**Crystals of the Cu3Au type: computed lattice parameter a and density**

The table lists lattice parameter a and density for 8 crystals of the Cu3Au type, calculated at the PBE+D3(BJ) level with VASP. The mean atomic mass is not a calculated result but follows from the formula.

| crystal | a (Å) | mean atomic mass (u) | density (g/cm³) |
|---|---|---|---|
| In3As | 4.60 | 104.8 | 7.1 |
| Sn3Se | 4.69 | 108.8 | 7.0 |
| TiAl3 | 3.92 | 32.2 | 3.5 |
| ScAl3 | 4.05 | 31.5 | 3.1 |
| Ca3Lu | 5.28 | 73.8 | 3.3 |
| TiRh3 | 3.81 | 89.1 | 10.7 |
| Ag3Au | 4.07 | 130.1 | 12.8 |
| InSb3 | 4.73 | 120.0 | 7.5 |

As a rule, though not strictly, densities and mean atomic masses rise together in this table. Compare TiRh3 with Sn3Se: the density is 10.7 g/cm³ against 7.0 g/cm³, while the mean atomic mass is 89.1 u against 108.8 u, so the mean atomic mass of TiRh3 is lower despite its higher density. The lower density of Sn3Se compared with TiRh3 comes from looser packing, not from lighter atoms. The volume per atom is 25.82 Å³ against 13.79 Å³, which outweighs the heavier atoms of Sn3Se. Among these crystals, the highest density belongs to Ag3Au and the lowest density to ScAl3.